## Calculated effective hole mass and minimum direct gap of crystals that contain oxygen

The table below holds 11 crystals that contain oxygen. Its columns give the effective hole mass and minimum direct gap. The values come from calculations with LDA (VWN) in FLEUR. The crystal structures were relaxed beforehand with r2SCAN. Unlike the other columns, the mean atomic mass is not computed. It is taken from the formula.

```
crystal             hole mass (mₑ)  minimum direct gap (eV)  mean atomic mass (u)
HfO2 (fluorite)                0.7                     3.61                    70
LuSbO3 (R-3)                   5.7                     3.21                    69
Hf2SnO6 (P-3m1)                1.0                     2.95                    64
LiTaO2 (P6_3/mmc)              0.7                     1.89                    55
LaLuYScO6 (R3)                 1.3                     3.81                    54
ZnIn2SnO6 (R3)                 1.9                     1.29                    51
BaHfAl2O6 (P4/mmm)             2.0                     2.48                    47
Zn2SiSnO6 (R3)                 2.1                     2.54                    37
Ca3ZnO4 (R-3m)                 0.9                     3.22                    31
TiO2 (fluorite)                0.6                     1.73                    27
Si3GeO8 (C2/m)                 1.2                     3.95                    24
```

The largest effective hole mass in the table is that of LuSbO3. The smallest is that of TiO2. The effective hole mass and the mean atomic mass show no clear relation in this table.